For 6 crystals that contain calcium, the median optical transition energy and volume per atom were calculated with r2SCAN. The calculations were done in VASP 6.6.1. The table shows the results.

| crystal | median optical transition energy (eV) | volume per atom (Å³) |
|---|---|---|
| SrCaSn2O6 (P4/mmm) | 9.306 | 13.24 |
| CaHF (half-Heusler) | 9.300 | 13.38 |
| CaWO4 (I4_1/a) | 8.809 | 13.09 |
| Ca2AgAu3Si2S8 (P2) | 6.035 | 23.03 |
| CaWS4 (I4_1/a) | 4.088 | 24.45 |
| CaWSe4 (I4_1/a) | 3.338 | 28.22 |

The volume per atom ranges from 13.09 Å³ for CaWO4 to 28.22 Å³ for CaWSe4. The columns for median optical transition energy and volume per atom show a trend. The volume per atom mostly decreases as the median optical transition energy increases. The trend does not hold for SrCaSn2O6 and CaWO4. SrCaSn2O6 has a median optical transition energy of 9.306 eV, while CaWO4 has 8.809 eV. However, SrCaSn2O6 has a volume per atom of 13.24 Å³, which is larger than the 13.09 Å³ of CaWO4. In the series CaWO4 13.09 Å³, CaWS4 24.45 Å³, CaWSe4 28.22 Å³, one element is replaced by the next one down its group. Each step increases the volume per atom.